# Calculated maximum zone-centre phonon frequency without LO shift and volume per atom of crystals that contain arsenic

We look at 17 crystals that contain arsenic. The table gives their maximum zone-centre phonon frequency without LO shift and volume per atom. The values were calculated in tblite with GFN1-xTB. Unlike the other values, the mean atomic mass follows directly from the formula.

```
crystal            mean atomic mass (u)  max. phonon at Γ, no LO shift (cm⁻¹)  volume per atom (Å³)
In4As3P (Amm2)                    89.38                                 320.9                  27.7
AlGa4As5 (Cm)                     68.05                                 325.0                  23.6
In4SbAs2P (P3m1)                  95.23                                 327.2                  29.1
In5SbAs2P2 (Imm2)                 90.77                                 332.4                  28.5
In7SbAs5P (R3m)                   95.08                                 333.5                  28.7
In2AsP (C2)                       83.88                                 335.6                  27.3
Al3Ga2As5 (I-4m2)                 59.50                                 360.1                  22.6
AlIn4AsP4 (Imm2)                  68.51                                 367.3                  25.5
AlGa4As4N (I-4m2)                 61.96                                 369.9                  20.9
In7As3P3N (Imm2)                  81.10                                 374.1                  25.4
Al4SbAsP2 (P-42m)                 45.82                                 392.0                  22.2
Al4SbAs2P (Amm2)                  51.31                                 394.0                  22.4
Al3Ga2As3P2 (R3m)                 50.71                                 415.1                  22.2
Al6SbAsP4 (Pm)                    40.21                                 424.4                  21.9
Al7AsP6 (R3m)                     32.12                                 430.8                  21.5
B5SbAs2P2 (Imm2)                  38.76                                 753.0                  13.2
GaB5As2N4 (Amm2)                  27.47                                1391.6                  12.4
```

The mean atomic mass and the maximum zone-centre phonon frequency without LO shift mostly move in opposite ways. A crystal with a higher mean atomic mass usually has a lower maximum zone-centre phonon frequency without LO shift. Compare In7SbAs5P and AlGa4As5. The mean atomic mass is higher for In7SbAs5P, 95.08 u against 68.05 u. Still, the maximum zone-centre phonon frequency without LO shift of In7SbAs5P is higher, 333.5 cm⁻¹ against 325.0 cm⁻¹. GaB5As2N4 has the highest maximum zone-centre phonon frequency without LO shift in the table, 1391.6 cm⁻¹. The lowest maximum zone-centre phonon frequency without LO shift belongs to In4As3P, with 320.9 cm⁻¹.